The table lists 12 aluminium vacancies with their maximum shift of a host atom and defect formation energy. All values were calculated with PET-OMat-S in UPET 0.3.1.

```json
[
  {"crystal": "Al4Ni", "crystal structure": "I4/m", "defect": "Al vacancy, cell of 29 atoms", "max. shift of a host atom (Å)": 0.50, "defect formation energy (eV)": 0.1},
  {"crystal": "ScAl3", "crystal structure": "Cu3Au type", "defect": "Al vacancy, cell of 31 atoms", "max. shift of a host atom (Å)": 0.02, "defect formation energy (eV)": 0.8},
  {"crystal": "Al2Fe", "crystal structure": "Fddd", "defect": "Al vacancy, cell of 47 atoms", "max. shift of a host atom (Å)": 0.32, "defect formation energy (eV)": 1.1},
  {"crystal": "CeAl2", "crystal structure": "cubic Laves", "defect": "Al vacancy, cell of 23 atoms", "max. shift of a host atom (Å)": 0.04, "defect formation energy (eV)": 1.7},
  {"crystal": "Nb2Al", "crystal structure": "P6_3/mmc", "defect": "Al vacancy, cell of 35 atoms", "max. shift of a host atom (Å)": 0.76, "defect formation energy (eV)": 1.8},
  {"crystal": "AlGaInSb3", "crystal structure": "P3m1", "defect": "Al vacancy, cell of 23 atoms", "max. shift of a host atom (Å)": 2.08, "defect formation energy (eV)": 1.9},
  {"crystal": "YAl2", "crystal structure": "cubic Laves", "defect": "Al vacancy, cell of 23 atoms", "max. shift of a host atom (Å)": 0.03, "defect formation energy (eV)": 1.9},
  {"crystal": "Zr2Al", "crystal structure": "I4/mcm", "defect": "Al vacancy, cell of 23 atoms", "max. shift of a host atom (Å)": 0.04, "defect formation energy (eV)": 2.1},
  {"crystal": "Ti2TaNbAl12", "crystal structure": "Pmmm", "defect": "Al vacancy (site 6 of 6), cell of 31 atoms", "max. shift of a host atom (Å)": 0.09, "defect formation energy (eV)": 2.2},
  {"crystal": "Al5Fe3", "crystal structure": "P4/mmm", "defect": "Al vacancy (site 3 of 3), cell of 31 atoms", "max. shift of a host atom (Å)": 0.30, "defect formation energy (eV)": 2.4},
  {"crystal": "Al2Ni3Cu3", "crystal structure": "P-4m2", "defect": "Al vacancy, cell of 31 atoms", "max. shift of a host atom (Å)": 0.08, "defect formation energy (eV)": 2.8},
  {"crystal": "Ga3AlN4", "crystal structure": "P-43m", "defect": "Al vacancy, cell of 31 atoms", "max. shift of a host atom (Å)": 0.25, "defect formation energy (eV)": 9.2}
]
```

The maximum shift of a host atom says little about the defect formation energy here. The two do not follow each other in any clear way. The largest maximum shift of a host atom belongs to the Al vacancy in AlGaInSb3, with 2.08 Å. The smallest maximum shift of a host atom belongs to the Al vacancy in ScAl3, with 0.02 Å.

Each defect carries no charge. The energies assume atoms are exchanged with the pure elements.